## Calculated gap between filled and empty levels, change in volume per atom and distance to the site's neighbours for indium-doped crystals that contain arsenic

This table holds the calculated gap between filled and empty levels, change in volume per atom and distance to the site's neighbours of 9 indium-doped crystals that contain arsenic. The calculations were done in VASP at the r2SCAN level.

\begin{tabular}{lrrrrr}
\hline
crystal & crystal structure & defect & gap between filled and empty levels (eV) & change in volume (\%) & mean distance to neighbours (Å) \\
\hline
AlAs & zinc blende & In-doped, cell of 32 atoms & 1.805 & 1.3 & 2.6094 \\
Al2AsP & R3m & In-doped, cell of 28 atoms & 1.796 & 1.5 & 2.5657 \\
GaAlAs2 & Cm & In-doped, cell of 32 atoms & 1.624 & 1.4 & 2.6063 \\
BAs & zinc blende & In-doped, cell of 54 atoms & 1.188 & 3.5 & 2.4014 \\
Ga3AgAs2Se2 & P-4m2 & In-doped, cell of 32 atoms & 0.381 & 1.5 & 2.6010 \\
Ga6SbAs5 & P3m1 & In-doped, cell of 36 atoms & 0.021 & 1.4 & 2.6165 \\
Li2Mg2BiAs & P-4m2 & In-doped, cell of 24 atoms & 0.000 & 2.1 & 3.1088 \\
CdSiAs2 & I-42d & In-doped, cell of 32 atoms & 0.000 & 0.8 & 2.6719 \\
SrCd2As2 & P-3m1 & In-doped, cell of 30 atoms & 0.000 & 1.1 & 2.7565 \\
\hline
\end{tabular}

The gap between filled and empty levels and the distance to the site's neighbours tend to move in opposite directions: where the gap between filled and empty levels is larger, the distance to the site's neighbours is usually smaller. In-doped AlAs and In-doped BAs go against this tendency. With a gap between filled and empty levels of 1.805 eV, In-doped AlAs is above In-doped BAs (1.188 eV), while the distance to the site's neighbours of In-doped AlAs, 2.6094 Å, is larger than that of In-doped BAs, 2.4014 Å.